We consider 12 crystals of space group I-42m. Their net spin moment per atom and volume per atom were calculated at the PBE level with VASP 6.6.1 and are listed in the table. The mean atomic mass in the table is not a result of the calculations but follows directly from the formula.

\begin{tabular}{lrrr}
\hline
crystal & mean atomic mass (u) & net moment per atom (μB) & volume per atom (Å³) \\
\hline
Co2NiC & 47 & 0.56 & 9.02 \\
AlFe6PN2 & 42 & 0.48 & 10.20 \\
V2CrO6 & 28 & 0.44 & 10.28 \\
BaRu2PbO6 & 64 & 0.38 & 12.93 \\
Mn6Zn2Cu5 & 60 & 0.00 & 13.05 \\
Mn8PdSi2Sb4 & 73 & 1.28 & 15.39 \\
La2Mg17Co4 & 40 & 0.00 & 20.82 \\
Ba2Mg17Co4 & 40 & 0.00 & 21.57 \\
Ga2NiSe4 & 73 & 0.27 & 24.29 \\
Ca3Mn4Pb4 & 106 & 0.00 & 24.83 \\
NaMn2InSe4 & 70 & 0.00 & 27.80 \\
La4NiCu2Bi8 & 161 & 0.00 & 28.44 \\
\hline
\end{tabular}

The volume per atom ranges from 9.02 Å³ for Co2NiC to 28.44 Å³ for La4NiCu2Bi8. In general, the net spin moment per atom is smaller where the volume per atom is larger, with some exceptions. Ga2NiSe4 runs against this trend. Its volume per atom is larger than that of Mn6Zn2Cu5 (24.29 Å³ against 13.05 Å³), yet its net spin moment per atom is larger (0.27 μB against 0.00 μB).